## The transverse speed of sound, elastic constant C11 and lattice parameter a of crystals of space group P-4m2 that contain cadmium

What follows is a table of 11 crystals of space group P-4m2 that contain cadmium. For each, the transverse speed of sound, elastic constant C11 and lattice parameter a come from calculations with PET-MAD-S 1.6, carried out in UPET 0.3.1.

```
crystal	transverse speed of sound (km/s)	C11 (GPa)	a (Å)
Ca2CdSe2F2	2.53	117.5	3.909
Sr2CdSe2F2	2.37	105.8	4.080
CdZnS2	2.25	103.2	3.955
Al3Ga3Cd2	1.48	94.8	4.157
Ba2CdSe2F2	2.13	89.8	4.292
ZnCdSe2	1.98	86.8	4.143
CdPbAs2	1.69	78.3	4.399
MgCdSe2	1.96	75.4	4.273
ZnCdTe2	1.81	70.3	4.450
MgZnCd2Te4	1.72	63.8	4.514
Cd6Te5S	1.56	63.0	4.556
```

On the whole, the elastic constant C11 and the lattice parameter a move in opposite directions: where the elastic constant C11 is higher, the lattice parameter a is usually smaller. Compare Sr2CdSe2F2 and CdZnS2: the elastic constant C11 is higher for Sr2CdSe2F2 (105.8 GPa, against 103.2 GPa), while the lattice parameter a is larger (4.080 Å, against 3.955 Å).

On average, the lattice parameter a is 4.507 Å for the 3 crystals that contain tellurium and 4.151 Å for the remaining ones. No crystal here exceeds Cd6Te5S in lattice parameter a, which reaches 4.556 Å, and none falls below Ca2CdSe2F2, at 3.909 Å.